Bulk modulus and elastic constant C13 of crystals that contain selenium

This table covers 15 crystals that contain selenium. For each crystal it gives the bulk modulus and elastic constant C13. The values come from calculations with PET-OMAD-S, run in UPET.

```json
[
  {"crystal": "Zn2SeS", "structure": "P-4m2", "bulk modulus (GPa)": 69.32, "C13 (GPa)": 56.4},
  {"crystal": "Ni3Pb2Se2", "structure": "R-3m", "bulk modulus (GPa)": 62.34, "C13 (GPa)": 49.5},
  {"crystal": "SnPb2Se3", "structure": "P-3m1", "bulk modulus (GPa)": 47.17, "C13 (GPa)": 40.4},
  {"crystal": "SrPb3Se2S2", "structure": "R-3m", "bulk modulus (GPa)": 49.02, "C13 (GPa)": 39.3},
  {"crystal": "MgCd3Se2S2", "structure": "P3m1", "bulk modulus (GPa)": 53.19, "C13 (GPa)": 39.1},
  {"crystal": "Zn3BeCd3Se7", "structure": "R3m", "bulk modulus (GPa)": 57.37, "C13 (GPa)": 38.7},
  {"crystal": "Mg3Cd4Se5S2", "structure": "R3m", "bulk modulus (GPa)": 50.78, "C13 (GPa)": 36.2},
  {"crystal": "Mg3Zn4Se5S2", "structure": "R3m", "bulk modulus (GPa)": 57.35, "C13 (GPa)": 35.8},
  {"crystal": "Cd8Te3Se4S", "structure": "R3m", "bulk modulus (GPa)": 46.90, "C13 (GPa)": 33.4},
  {"crystal": "Zn2TeSe", "structure": "R3m", "bulk modulus (GPa)": 54.44, "C13 (GPa)": 32.3},
  {"crystal": "ZnCd2Te2Se", "structure": "P3m1", "bulk modulus (GPa)": 45.29, "C13 (GPa)": 30.9},
  {"crystal": "CsAg4Se3", "structure": "P4/mmm", "bulk modulus (GPa)": 34.09, "C13 (GPa)": 29.6},
  {"crystal": "KYSe2", "structure": "R-3m", "bulk modulus (GPa)": 39.23, "C13 (GPa)": 23.4},
  {"crystal": "KInSe2", "structure": "I4/mcm", "bulk modulus (GPa)": 21.72, "C13 (GPa)": 8.9},
  {"crystal": "Pb4Te2SeS", "structure": "P4/mmm", "bulk modulus (GPa)": 46.38, "C13 (GPa)": 7.3}
]
```

The table shows a tendency. The elastic constant C13 mostly grows with the bulk modulus. Compare Mg3Zn4Se5S2 with SnPb2Se3. The bulk modulus is higher for Mg3Zn4Se5S2 (57.35 GPa against 47.17 GPa). The elastic constant C13 is lower for Mg3Zn4Se5S2 (35.8 GPa against 40.4 GPa). This runs against the tendency. In bulk modulus, Cd8Te3Se4S and Pb4Te2SeS hardly differ (46.90 GPa and 46.38 GPa). In elastic constant C13 they differ clearly (33.4 GPa and 7.3 GPa). The mean bulk modulus is 56.75 GPa for the 5 crystals that contain zinc. It is 45.08 GPa for all other crystals. Zn2SeS has the highest bulk modulus in the table, at 69.32 GPa. KInSe2 has the lowest, at 21.72 GPa.